Effective electron mass, formation energy and effective hole mass of crystals that contain boron

Calculations with PBE in GPAW supply the effective electron mass, formation energy and effective hole mass of 16 crystals that contain boron, which the following table sets side by side.

| crystal | electron mass (mₑ) | formation energy (eV/atom) | hole mass (mₑ) |
|---|---|---|---|
| ScBS3 (R-3c) | 0.90 | -1.078 | 0.57 |
| Cs4Ga3BSe12 (P1) | 0.77 | -0.750 | 1.93 |
| SnPbB2O6 (R-3) | 0.51 | -1.961 | 1.93 |
| Al3InB2N6 (P3m1) | 0.49 | -0.616 | 0.73 |
| B2PN (Cm) | 0.41 | -0.395 | 0.49 |
| B3P2N (Imm2) | 0.40 | -0.348 | 0.29 |
| B4P3N (Pmm2) | 0.39 | -0.321 | 0.30 |
| BN (zinc blende) | 0.38 | -1.178 | 0.52 |
| B2PN (Ima2) | 0.38 | -0.257 | 0.31 |
| BP (wurtzite) | 0.35 | -0.416 | 0.36 |
| Al2BAsP2 (I-4m2) | 0.34 | -0.251 | 0.29 |
| AlB3P2N2 (P3m1) | 0.30 | -0.415 | 0.38 |
| BAs (zinc blende) | 0.30 | -0.020 | 0.23 |
| In2BAsP2 (Imm2) | 0.28 | -0.087 | 0.10 |
| AlBAsN (P3m1) | 0.26 | -0.522 | 0.32 |
| AlGa2BAs4 (Pm) | 0.20 | -0.186 | 0.12 |

Where the effective hole mass is larger, the formation energy tends to be lower. Compare B2PN (Cm) with AlBAsN. The effective hole mass is larger for B2PN (Cm), 0.49 mₑ against 0.32 mₑ, and still the formation energy of B2PN (Cm) is higher: -0.395 eV/atom against -0.522 eV/atom. On average, the formation energy comes to -0.213 eV/atom for the 5 crystals that contain arsenic and to -0.703 eV/atom for the rest. BAs has the highest formation energy in the table, -0.020 eV/atom, while SnPbB2O6 has the lowest, -1.961 eV/atom.